The table lists the calculated lattice parameters a of 8 crystals of the CsCl type, obtained at the PBE level with VASP. The average atomic mass came from the formula alone, not from the calculations.

| crystal | mean atomic mass (u) | a (Å) |
|---|---|---|
| KCd | 75.75 | 4.335 |
| RbIr | 138.84 | 4.264 |
| GeI | 99.77 | 3.780 |
| SnSe | 98.84 | 3.686 |
| PdCl | 70.94 | 3.245 |
| CoSn | 88.82 | 3.151 |
| GaMo | 82.84 | 3.124 |
| HgO | 108.29 | 3.028 |

At one end of the range was KCd, with a lattice parameter a of 4.335 Å. At the other was HgO, with 3.028 Å. Knowing the mean atomic mass of a crystal here said little about its lattice parameter a.